## Calculated maximum zone-centre phonon frequency without LO shift, volume per atom and density for crystals that contain arsenic

The table below lists the maximum zone-centre phonon frequency without LO shift, volume per atom and density of 19 crystals that contain arsenic, all calculated with WC in SIESTA.

| crystal | max. phonon at Γ, no LO shift (cm⁻¹) | volume per atom (Å³) | density (g/cm³) |
|---|---|---|---|
| PtAs2 (Pa-3) | 285.3 | 18.196 | 10.49 |
| BaHg2As2 (I4/mmm) | 158.0 | 24.988 | 9.15 |
| RuAs2 (Pnnm) | 301.4 | 16.966 | 8.19 |
| PdAs2 (Pa-3) | 259.7 | 18.322 | 7.74 |
| Ni2AsBr (P-4m2) | 331.4 | 17.802 | 6.35 |
| Cd2GePbAs4 (I-4) | 252.7 | 27.717 | 6.02 |
| Ag2AuAsS4 (P-42m) | 295.3 | 22.414 | 5.70 |
| B2SbAs (P-4m2) | 673.6 | 16.068 | 5.64 |
| In2AgAsSe2 (I-4m2) | 221.8 | 28.280 | 5.58 |
| MgHgSn2As4 (I-4) | 293.2 | 28.483 | 5.55 |
| In2SbAs (P-4m2) | 202.5 | 31.888 | 5.55 |
| In2SbAs (P3m1) | 207.1 | 31.897 | 5.55 |
| GaIn2SbAs2 (Imm2) | 248.8 | 28.847 | 5.48 |
| GaAs (zinc blende) | 267.1 | 23.218 | 5.17 |
| Cd2AsCl (R3m) | 210.7 | 27.826 | 5.00 |
| Sc2AgAsSe2 (I-4m2) | 275.0 | 27.051 | 4.41 |
| Al2GaAs3 (P3m1) | 370.9 | 23.263 | 4.15 |
| Li2AuAsS4 (P-42m) | 393.2 | 20.886 | 4.11 |
| Al2AsP (R3m) | 421.9 | 22.018 | 3.01 |

On the whole, volume per atom goes down as maximum zone-centre phonon frequency without LO shift goes up: where the maximum zone-centre phonon frequency without LO shift is higher, the volume per atom tends to be smaller. This does not hold for MgHgSn2As4 and BaHg2As2, though: the maximum zone-centre phonon frequency without LO shift of MgHgSn2As4 is higher (293.2 cm⁻¹ compared with 158.0 cm⁻¹), yet its volume per atom is larger than that of BaHg2As2 (28.483 Å³ compared with 24.988 Å³). B2SbAs has the highest maximum zone-centre phonon frequency without LO shift in the table at 673.6 cm⁻¹, and BaHg2As2 the lowest at 158.0 cm⁻¹. Calculations like these don't tell us whether all of these crystals can actually be made. Some of them exist only on paper.